Crystals of space group I-42d: lattice parameter c and mean nearest-neighbour distance

The table below lists lattice parameter c and mean nearest-neighbour distance for 10 crystals of space group I-42d. These are calculated values, obtained with SCAN using GPAW. The mean atomic mass is listed for reference. It is fixed by the formula rather than computed.

| crystal | c (Å) | mean nearest-neighbour distance (Å) | mean atomic mass (u) |
|---|---|---|---|
| B2CS | 8.19 | 1.723 | 16 |
| B2TeC | 8.73 | 1.846 | 40 |
| CuBSe2 | 9.64 | 2.155 | 58 |
| GaCuS2 | 10.54 | 2.295 | 49 |
| AgGaS2 | 10.46 | 2.359 | 60 |
| AlCuSe2 | 11.03 | 2.405 | 62 |
| NaGaS2 | 9.08 | 2.409 | 39 |
| LiAlSe2 | 10.74 | 2.433 | 48 |
| KGaS2 | 8.38 | 2.501 | 43 |
| LiAlTe2 | 11.78 | 2.660 | 72 |

On the whole, the lattice parameter c rises along with the mean atomic mass: where the mean atomic mass is higher, the lattice parameter c is usually larger too. An example that does not fit is CuBSe2 against LiAlSe2: 58 u against 48 u in mean atomic mass, but 9.64 Å against 10.74 Å in lattice parameter c, so the lattice parameter c of CuBSe2 is smaller. Another exception shows up when KGaS2 is compared with NaGaS2. The mean atomic mass of KGaS2 is higher, 43 u against 39 u, yet its lattice parameter c is smaller: 8.38 Å for KGaS2 and 9.08 Å for NaGaS2.